Values of Poisson's ratio, elastic constant C33 and elastic constant C12 for crystals that contain germanium

Calculations with PBEsol in the unnamed code gave Poisson's ratio, elastic constant C33 and elastic constant C12 for 10 crystals that contain germanium. The table collects the results.

```
crystal             Poisson's ratio  C33 (GPa)  C12 (GPa)
CdAu2GeTe4 (I-42m)            0.371         61       46.7
MnPtGe (P6_3/mmc)             0.383        204      177.1
Pt6SiGe2 (P-6)                0.412        226      206.3
ZrHfSiGeO8 (I-4)              0.318        337      191.4
ZrTaV2Ge2 (P4mm)              0.339        352      208.2
Ru4SiGe3 (R3)                 0.303        378      141.7
VWGe (I4mm)                   0.325        387      167.5
Fe2Co3Ge (P-3m1)              0.317        388      149.7
Ta2Si3Ge (P4mm)               0.196        408      154.1
MoSiGe (P4/nmm)               0.172        420      118.3
```

The Poisson's ratio ranges from 0.172 for MoSiGe to 0.412 for Pt6SiGe2. Where the Poisson's ratio is higher, the elastic constant C33 is usually lower. The tendency fails for Pt6SiGe2 and CdAu2GeTe4. The Poisson's ratio is 0.412 for Pt6SiGe2 and 0.371 for CdAu2GeTe4. The elastic constant C33 is 226 GPa for Pt6SiGe2 and 61 GPa for CdAu2GeTe4, so that of Pt6SiGe2 is higher. In the table, 5 crystals contain silicon. Their mean Poisson's ratio is 0.280, against 0.347 for the rest.